**Results on distance to the site's neighbours, change in volume per atom and substitution energy for arsenic-doped crystals**

Calculations with MACE-MPA-0 in MACE have now been completed for 16 arsenic-doped crystals, and the table presents the resulting distance to the site's neighbours, change in volume per atom and substitution energy.

| crystal | crystal structure | defect | mean distance to neighbours (Å) | change in volume (%) | substitution energy (eV) |
|---|---|---|---|---|---|
| AlN | wurtzite | As-doped, cell of 36 atoms | 2.2676 | 5.040 | 5.012 |
| Ti2CN | I4_1/amd | As-doped, cell of 32 atoms | 2.3463 | 4.491 | 5.140 |
| TiSiC2 | P3m1 | As-doped, cell of 36 atoms | 2.3679 | 2.754 | 0.413 |
| Zn2SeS | P-4m2 | As-doped, cell of 32 atoms | 2.4048 | 1.124 | 1.669 |
| TaNbN | P31m | As-doped, cell of 27 atoms | 2.4170 | 4.187 | 4.221 |
| AlP | Imm2 | As-doped, −1% biaxial strain in the (110) plane, cell of 32 atoms | 2.4289 | 0.428 | 0.346 |
| CoNiSi2 | Pmc2_1 | As-doped, cell of 32 atoms | 2.4389 | 0.875 | 0.629 |
| MoSiC | I4mm | As-doped, cell of 27 atoms | 2.5293 | 2.156 | -0.888 |
| ZnHg3Se2S2 | Pmm2 | As-doped, cell of 32 atoms | 2.5448 | -0.068 | 0.966 |
| Al3InSb4 | P-43m | As-doped, cell of 32 atoms | 2.5722 | -1.439 | -0.345 |
| HgS | P6_3mc | As-doped, +0.75% biaxial strain in the (0001) plane, cell of 32 atoms | 2.5936 | 0.498 | 0.835 |
| GeSnSeS3 | C2/m | As-doped, cell of 24 atoms | 2.6674 | 1.150 | 1.300 |
| In2S3 | R-3c | As-doped, cell of 30 atoms | 2.6835 | 0.974 | 1.405 |
| SnSeS | C2 | As-doped, cell of 24 atoms | 2.7093 | 0.257 | 1.301 |
| Sb4Te4SeS | P1 | As-doped, cell of 30 atoms | 2.7571 | -0.982 | 0.516 |
| NaLaSeO | R3m | As-doped, cell of 52 atoms | 2.8771 | 0.335 | 2.350 |

The largest distance to the site's neighbours in the table belongs to As-doped NaLaSeO (2.8771 Å), the smallest to As-doped AlN (2.2676 Å). In general, the larger the distance to the site's neighbours, the smaller the change in volume per atom, with some exceptions. This does not hold for As-doped GeSnSeS3 and As-doped AlP. The distance to the site's neighbours is 2.6674 Å for As-doped GeSnSeS3 and 2.4289 Å for As-doped AlP, while the change in volume per atom is 1.150 % and 0.428 %, so the change in volume per atom of As-doped GeSnSeS3 is larger. For the 3 entries that contain nitrogen, the mean distance to the site's neighbours amounts to 2.3436 Å, as against 2.5827 Å for the remainder. An almost identical distance to the site's neighbours, 2.4170 Å for As-doped TaNbN and 2.4289 Å for As-doped AlP, does not lead to a similar change in volume per atom. The values are 4.187 % and 0.428 %. The defect energies are stated for neutral defects, with atoms exchanged with the pure elements.